### Computed band gap, ionisation energy and electron affinity for films with (11-20) faces

The table lists the band gap, ionisation energy and electron affinity of 10 films with (11-20) faces, all calculated with WC in GPAW. The crystal structures rest on a relaxation with PBEsol, carried out before the present calculations.

| crystal | crystal structure | film | band gap (eV) | ionisation energy (eV) | electron affinity (eV) |
|---|---|---|---|---|---|
| BaCaS2(11-20) | R-3m | 4.2 Å | 2.9 | 4.49 | 1.6 |
| NaBiS2(11-20) | R-3m | 4.0 Å | 2.3 | 4.87 | 2.6 |
| Li3AgPCl(11-20) | R3m | 10.6 Å | 1.5 | 4.40 | 2.9 |
| AlBN2(11-20) | P3m1 | 4.3 Å | 1.9 | 4.98 | 3.1 |
| Mg3HgTe2S2(11-20) | P3m1 | 6.5 Å | 2.1 | 5.55 | 3.5 |
| AlSb(11-20) | wurtzite | 13.1 Å | 1.1 | 4.80 | 3.7 |
| AlP(11-20) | wurtzite | 11.6 Å | 1.7 | 5.78 | 4.0 |
| In2AsN(11-20) | R3m | 7.7 Å | 0.4 | 4.74 | 4.4 |
| Cd2AsCl(11-20) | P3m1 | 8.9 Å | 0.7 | 5.18 | 4.5 |
| InTlS2(11-20) | R-3m | 7.7 Å | 0.9 | 5.44 | 4.5 |

On the whole, the electron affinity falls as the band gap rises: where the band gap is larger, the electron affinity is mostly smaller. One exception involves Mg3HgTe2S2(11-20) and Li3AgPCl(11-20). Although Mg3HgTe2S2(11-20) has the larger band gap, with 2.1 eV against 1.5 eV, its electron affinity of 3.5 eV is larger than that of Li3AgPCl(11-20), 2.9 eV. A mean band gap of 2.0 eV characterizes the 4 crystals that contain sulfur, while the remaining crystals average 1.2 eV. The band gap ranges from 0.4 eV for In2AsN(11-20) to 2.9 eV for BaCaS2(11-20).